**Data brief on crystals that contain nickel: band gap and effective electron mass**

For 16 crystals that contain nickel, I give the band gap and effective electron mass below. These are calculated values, obtained with r2SCAN+rVV10 as implemented in the unnamed code.

| crystal | band gap (eV) | electron mass (mₑ) |
|---|---|---|
| LaNiBi (half-Heusler) | 0.5 | 0.52 |
| HfNiGe (half-Heusler) | 0.7 | 0.65 |
| YNiSb (half-Heusler) | 0.4 | 0.76 |
| NiO2 (CdI2 type) | 1.3 | 0.81 |
| LuNiSb (half-Heusler) | 0.3 | 0.69 |
| ZrTi3Ni4Ge4 (P-43m) | 0.8 | 0.87 |
| Y4NiPt3Sb4 (P-43m) | 0.4 | 0.77 |
| Rb4Ni3Pd3S8 (C2) | 1.1 | 1.03 |
| TiNiGe (half-Heusler) | 0.8 | 0.93 |
| NiIClO8 (R3) | 2.0 | 0.78 |
| Y2ZnNiO6 (R-3) | 1.6 | 2.30 |
| Zr3TiNi4Ge4 (P-43m) | 0.8 | 0.74 |
| BaNiO2 (Cmcm) | 0.8 | 1.37 |
| MgNiO3 (R-3) | 1.6 | 4.13 |
| SrNiO3 (P6_3mc) | 1.7 | 1.42 |
| LuYNi2Sb2 (P-4m2) | 0.3 | 0.72 |

MgNiO3 has the largest effective electron mass here (4.13 mₑ), while LaNiBi has the smallest (0.52 mₑ). On the whole, the effective electron mass follows the band gap: a larger band gap mostly comes with a larger effective electron mass. Compare NiIClO8 with BaNiO2: NiIClO8 has the larger band gap (2.0 eV versus 0.8 eV), but an effective electron mass (0.78 mₑ) that is smaller than that of BaNiO2 (1.37 mₑ). The 6 crystals that contain oxygen have a mean effective electron mass of 1.80 mₑ. The others average 0.77 mₑ.